## Tabulated volume per atom and Fermi velocity of crystals that contain zinc

Listed below are 12 crystals that contain zinc together with their volume per atom and Fermi velocity. These values were obtained from PBEsol calculations in GPAW 26.7.0. The mean atomic mass listed in the table is obtained from the formula and not from the calculations. It should be kept in mind that these calculations do not show whether every crystal listed can be made. Some are known only on paper.

```
crystal   structure  volume per atom (Å³)  mean Fermi velocity (×10⁵ m/s)  mean atomic mass (u)
ZnCuO2         P3m1                  11.6                           2.163                    40
Li2Zn        P6/mmm                  14.9                           8.317                    26
ZnCu         P4/mmm                  12.4                          13.337                    64
ZnSe      NiAs type                  18.5                           3.538                    72
ZnGeAs2         R3m                  22.6                           4.887                    72
ZnCrFeNi       P4mm                  12.2                           1.703                    58
MgZnAgGe      F-43m                  17.3                           9.784                    68
ZnCdPt2      P4/mmm                  15.3                          10.598                   142
ZnPbSeS      P4/mmm                  22.3                           7.323                    96
Zn2InHg       F-43m                  19.8                          16.102                   112
LiZnAl         P4mm                  16.7                           9.150                    33
ZnRe2        I4/mmm                  14.1                           5.164                   146
```

The Fermi velocity ranges from 1.703 ×10⁵ m/s for ZnCrFeNi to 16.102 ×10⁵ m/s for Zn2InHg. The values of Fermi velocity do not follow those of volume per atom in any recognizable pattern here. The volume per atom is nearly the same for ZnCu and ZnCrFeNi (12.4 Å³ and 12.2 Å³), but their Fermi velocities differ clearly, at 13.337 ×10⁵ m/s and 1.703 ×10⁵ m/s.